For each of 8 crystals of space group P-3m1, the maximum zone-centre phonon frequency without LO shift and minimum optical phonon frequency were calculated using PET-MAD-S 1.6+D3(BJ) as implemented in UPET 0.3.1, and the results are collected in the following table.

| crystal | max. phonon at Γ, no LO shift (cm⁻¹) | min. optical phonon at Γ (cm⁻¹) |
|---|---|---|
| BaMg2F6 | 616.3 | -143.08 |
| BaZn2F6 | 567.4 | -141.02 |
| YGa2N3 | 672.6 | -86.26 |
| Rb4TiPtBr12 | 286.2 | 14.55 |
| SnSeS | 338.4 | 26.55 |
| Ca2NF | 539.6 | 66.25 |
| YIn2N3 | 581.5 | 106.51 |
| YAl2N3 | 761.9 | 163.72 |

The minimum optical phonon frequency and the maximum zone-centre phonon frequency without LO shift do not appear to be correlated in any obvious way for these crystals. The 4 crystals that contain nitrogen have a mean minimum optical phonon frequency of 62.55 cm⁻¹, compared with -60.75 cm⁻¹ for the remainder. In the phonon frequencies tabulated below, a negative entry stands for an imaginary frequency. Such a mode means that the structure is unstable in this form.